**Numerical results for crystals of three elements: density, shear modulus and heat capacity at 300 K**

This table contains 16 crystals of three elements. For each, the density, shear modulus and heat capacity at 300 K were calculated with PET-OMAD-S in UPET.

```
crystal	structure	density (g/cm³)	shear modulus (GPa)	isobaric heat capacity at 300 K (J/(K·mol of atoms))
Ta2NbB6	R-3m	10.59	186	17
ZrTiC2	P4/mmm	5.93	145	19
Zr4CN3	Pm-3m	7.24	141	20
LiCoO2	R-3m	5.15	89	18
Ta6SnSb	Pm-3	15.25	77	24
ScVO4	Cmcm	3.42	46	18
ScAlCu2	Heusler	5.75	45	24
Al6As5N	P31m	3.78	41	21
BeSnAs2	I-42d	5.26	36	22
Sr4SeS3	Pm-3m	3.98	31	24
Cd3SnSe4	P4/mmm	6.89	27	25
TiInAg2	Heusler	8.98	23	25
NaBiSe2	R-3m	6.13	21	25
Mg2AgRh	Heusler	6.79	21	24
CsLaS2	R-3m	4.44	17	24
K5Na3S4	P-43m	1.85	9	25
```

- In the table, the shear modulus of Ta2NbB6 (186 GPa) is the highest, and that of K5Na3S4 (9 GPa) the lowest.
- Across the table, the shear modulus mostly decreases as the heat capacity at 300 K increases.
- Cd3SnSe4 and CsLaS2 depart from this tendency. The heat capacity at 300 K of Cd3SnSe4 is higher (25 J/(K·mol of atoms) against 24 J/(K·mol of atoms)), but its shear modulus is higher (27 GPa against 17 GPa).
- The 3 crystals that contain sulfur have a mean shear modulus of 19 GPa, the others a mean of 69 GPa.